Ionisation energy, mean nearest-neighbour distance, surface energy and band gap for a set of films that contain aluminium

The table lists the ionisation energy, mean nearest-neighbour distance, surface energy and band gap of 8 films that contain aluminium, all calculated with r2SCAN in VASP 6.6.1.

<table>
<tr><th>crystal</th><th>crystal structure</th><th>film</th><th>ionisation energy (eV)</th><th>mean nearest-neighbour distance (Å)</th><th>surface energy (J/m²)</th><th>band gap (eV)</th></tr>
<tr><td>NbAlO4(001)</td><td>C2/m</td><td>6.2 Å</td><td>7.12</td><td>1.86</td><td>0.86</td><td>4.136</td></tr>
<tr><td>TaAlO4(100)</td><td>C2/m</td><td>11.6 Å</td><td>7.92</td><td>1.86</td><td>1.66</td><td>4.438</td></tr>
<tr><td>InAlN2(010)</td><td>Pna2_1</td><td>10.0 Å</td><td>5.66</td><td>1.91</td><td>1.96</td><td>1.637</td></tr>
<tr><td>AlAs(001)</td><td>Pa-3</td><td>7.0 Å</td><td>5.86</td><td>2.41</td><td>0.38</td><td>2.042</td></tr>
<tr><td>Al3GaBiAs3(11-20)</td><td>R3m</td><td>8.3 Å</td><td>5.05</td><td>2.47</td><td>0.59</td><td>1.072</td></tr>
<tr><td>AlGaSbAs(11-20)</td><td>R3m</td><td>6.3 Å</td><td>5.17</td><td>2.49</td><td>0.69</td><td>0.358</td></tr>
<tr><td>AlIn2As3(010)</td><td>Imm2</td><td>6.3 Å</td><td>5.19</td><td>2.54</td><td>0.67</td><td>0.797</td></tr>
<tr><td>AlIn2Sb3(11-20)</td><td>P3m1</td><td>9.1 Å</td><td>4.91</td><td>2.74</td><td>0.47</td><td>1.071</td></tr>
</table>

Of the crystals in the table, TaAlO4(100) had the largest band gap, at 4.438 eV, and AlGaSbAs(11-20) the smallest, at 0.358 eV. In most cases, a larger band gap went with a smaller mean nearest-neighbour distance.

The tendency did not hold for AlIn2Sb3(11-20) and AlGaSbAs(11-20). AlIn2Sb3(11-20) had a band gap of 1.071 eV and a mean nearest-neighbour distance of 2.74 Å, while AlGaSbAs(11-20) had 0.358 eV and 2.49 Å, so the larger band gap came with the larger mean nearest-neighbour distance. Splitting the table into the 4 crystals that contain arsenic and the rest gave mean band gaps of 1.067 eV and 2.821 eV.